The lattice parameter b and mean nearest-neighbour distance given here for 7 crystals of space group Pm are calculated values, obtained with RPBE in GPAW.

```
crystal        b (Å)  mean nearest-neighbour distance (Å)
AlGa2BP4        3.74                                 2.21
ZrHfTi2Si4      3.74                                 2.56
ScAlGaBP4       3.74                                 2.23
Sc2AlBP4        3.83                                 2.25
Al4SbAs2P       4.13                                 2.49
Al2GaInSb2As2   4.34                                 2.61
AlInSbAs        4.41                                 2.63
```

As a rule, crystals whose lattice parameter b is larger also have a larger mean nearest-neighbour distance. One departure is seen for Sc2AlBP4, whose lattice parameter b of 3.83 Å is larger than the 3.74 Å of ZrHfTi2Si4, while its mean nearest-neighbour distance of 2.25 Å is smaller than the 2.56 Å of ZrHfTi2Si4.